Here are 7 films with (010) faces with their surface energy and work function. The values come from PBE calculations run in GPAW.

| crystal | crystal structure | film | surface energy (J/m²) | work function (eV) |
|---|---|---|---|---|
| TiSi2(010) | Immm | 8.5 Å | 1.739 | 4.35 |
| NbMoAs2(010) | P2_1/m | 3.5 Å | 1.168 | 4.72 |
| YGe(010) | Cmcm | 10.8 Å | 0.942 | 2.57 |
| TiNbO4(010) | Cmmm | 13.7 Å | 0.418 | 4.41 |
| InSb(010) | Pmmn | 12.0 Å | 0.233 | 4.31 |
| Al3Ga2(010) | C2/m | 5.9 Å | 0.690 | 4.24 |
| CaZn3Se4(010) | Amm2 | 15.2 Å | 0.847 | 4.55 |

The largest work function belongs to NbMoAs2(010) (4.72 eV), the smallest to YGe(010) (2.57 eV). Sorting by surface energy tells little about work function. The two look unrelated in this set.